This table holds electron affinity, minimum direct gap and ionisation energy of 6 films with (11-20) faces. None of it is measured. I calculated everything with HSE03 in VASP 6.6.1. Before computing the values, I relaxed the structures with PBEsol.

```
crystal           crystal structure   film  electron affinity (eV)  minimum direct gap (eV)  ionisation energy (eV)
BN(11-20)                  wurtzite  7.6 Å                    2.23                      5.4                    7.37
Zn3BeSeS3(11-20)               P3m1  7.5 Å                    2.85                      3.6                    6.47
AlGaInP3(11-20)                P3m1  7.9 Å                    3.97                      2.1                    5.79
AlInP2(11-20)                   R3m  6.0 Å                    4.75                      1.1                    5.79
Tl3IBr2(11-20)                P-6m2  6.8 Å                    2.87                      2.7                    5.56
Pb4SeS3(11-20)                 R-3m  4.2 Å                    3.00                      2.2                    5.15
```

Sorted by minimum direct gap, the crystals stand in exactly the reverse order of that by electron affinity. The minimum direct gap is largest for BN(11-20), with 5.4 eV, and smallest for AlInP2(11-20), with 1.1 eV.